Table of maximum gap near the Fermi level and maximum atomic spin moment for point defects in crystals that contain rubidium

The following table gives maximum gap near the Fermi level and maximum atomic spin moment for 9 point defects in crystals that contain rubidium. The values were obtained with PBE, as implemented in VASP. The geometries were taken from an earlier relaxation with PBEsol.

| crystal | crystal structure | defect | max. gap near the Fermi level (eV) | max. spin moment of an atom (μB) |
|---|---|---|---|---|
| RbBF4 | Cmcm | Rb vacancy, cell of 35 atoms | 7.712 | 0.1 |
| RbMgF3 | P6_3/mmc | Rb vacancy (site 1 of 2), cell of 29 atoms | 7.096 | 0.2 |
| Rb2IBr | P4/mmm | S-doped, cell of 32 atoms | 3.555 | 0.5 |
| Cs3RbI2Br2 | R-3m | Br vacancy, cell of 31 atoms | 3.235 | 0.0 |
| Rb3As5O9 | P31m | Rb vacancy, cell of 33 atoms | 3.157 | 0.1 |
| Rb2ICl | P4/mmm | Te-doped, cell of 32 atoms | 2.618 | 0.4 |
| RbH | rock salt | H vacancy, cell of 31 atoms | 2.098 | 0.0 |
| RbKTiCl6 | F-43m | Sb-doped, cell of 36 atoms | 1.363 | 0.2 |
| Rb2GeS3 | C2/m | 5.56% Br | 1.231 | 0.2 |

In this table, the maximum atomic spin moment and the maximum gap near the Fermi level show no clear relation. The Rb vacancy in RbBF4 shows the largest maximum gap near the Fermi level in the table, 7.712 eV, while Rb2GeS3 with 5.56% Br shows the smallest, 1.231 eV.